# Computed work function and density of states near the Fermi level for a set of films that contain palladium

The table below lists the work function and density of states near the Fermi level of 11 films that contain palladium. All values were calculated with revPBE in SIESTA. The structures used here come from an earlier relaxation with PBEsol.

| crystal | crystal structure | film | work function (eV) | DOS within 0.2 eV of the Fermi level (states/eV per atom) |
|---|---|---|---|---|
| NiPdSi2(100) | Pmn2_1 | 6.8 Å | 4.4 | 0.42 |
| CoNiPd(11-20) | P3m1 | 6.5 Å | 4.1 | 1.13 |
| Pd2Si(10-10) | P-62m | 5.6 Å | 4.5 | 0.30 |
| AuPd2(001) | Cmcm | 5.9 Å | 5.0 | 1.23 |
| GaPd2Sb(100) | Pmn2_1 | 3.7 Å | 4.2 | 0.48 |
| Pd2SiGe(100) | Pmn2_1 | 5.2 Å | 4.3 | 0.39 |
| CoPdSi2(001) | P2_1 | 4.6 Å | 4.5 | 0.52 |
| MnCoNiPd(110) | Pmm2 | 8.5 Å | 4.4 | 0.88 |
| Fe2CoPd(110) | P4/mmm | 3.8 Å | 4.3 | 0.87 |
| Mg2ZnPd(110) | P4/mmm | 4.5 Å | 3.1 | 0.47 |
| AuPd(10-10) | R-3m | 6.5 Å | 5.0 | 0.85 |

- The density of states near the Fermi level does not follow the work function in any clear way across this set.
- Of the crystals in the table, 4 contain silicon. Their mean density of states near the Fermi level is 0.41 states/eV per atom, while the remaining crystals average 0.84 states/eV per atom.
- The density of states near the Fermi level ranges from 0.30 states/eV per atom for Pd2Si(10-10) to 1.23 states/eV per atom for AuPd2(001).